**Results for films with (010) faces: minimum direct gap and ionisation energy**

This memo collects calculated minimum direct gap and ionisation energy for 12 films with (010) faces. The calculations were run with HSE03 in VASP. Structural relaxation was done in advance with PBE, and these calculations start from the relaxed structures.

<table>
<tr><th>crystal</th><th>crystal structure</th><th>film</th><th>minimum direct gap (eV)</th><th>ionisation energy (eV)</th></tr>
<tr><td>SiGeN2O(010)</td><td>Cm</td><td>9.0 Å</td><td>2.9</td><td>7.29</td></tr>
<tr><td>AlAgSeS(010)</td><td>Cc</td><td>4.2 Å</td><td>3.7</td><td>6.76</td></tr>
<tr><td>Ba3Cd2Sb4(010)</td><td>C2/m</td><td>9.9 Å</td><td>0.4</td><td>3.49</td></tr>
<tr><td>SiGe5(010)</td><td>Imm2</td><td>18.2 Å, H-capped</td><td>1.3</td><td>4.64</td></tr>
<tr><td>ZrHfO4(010)</td><td>Pmmn</td><td>5.4 Å</td><td>3.8</td><td>5.72</td></tr>
<tr><td>Ba2Sn(010)</td><td>Pnma</td><td>11.4 Å</td><td>0.3</td><td>2.45</td></tr>
<tr><td>GeSnS2(010)</td><td>Cm</td><td>7.9 Å</td><td>1.6</td><td>5.09</td></tr>
<tr><td>TiO2(010)</td><td>Pnma</td><td>7.5 Å</td><td>4.5</td><td>8.61</td></tr>
<tr><td>ZrTiO4(010)</td><td>P2_12_12</td><td>12.8 Å</td><td>4.0</td><td>7.51</td></tr>
<tr><td>TeO2(010)</td><td>P2_12_12_1</td><td>10.2 Å</td><td>3.9</td><td>6.52</td></tr>
<tr><td>GaIn2SbAs2(010)</td><td>Imm2</td><td>19.6 Å</td><td>0.7</td><td>4.81</td></tr>
<tr><td>Sb4Te3Se3(010)</td><td>C2/m</td><td>8.3 Å</td><td>1.6</td><td>5.40</td></tr>
</table>

In most cases, a larger minimum direct gap goes together with a higher ionisation energy. One exception: ZrHfO4(010) has a larger minimum direct gap than SiGeN2O(010) (3.8 eV against 2.9 eV), while the ionisation energy of ZrHfO4(010) is lower (5.72 eV against 7.29 eV). Splitting the table by whether the crystals contain oxygen gives 5 crystals with a mean minimum direct gap of 3.8 eV, and a mean of 1.4 eV for the rest.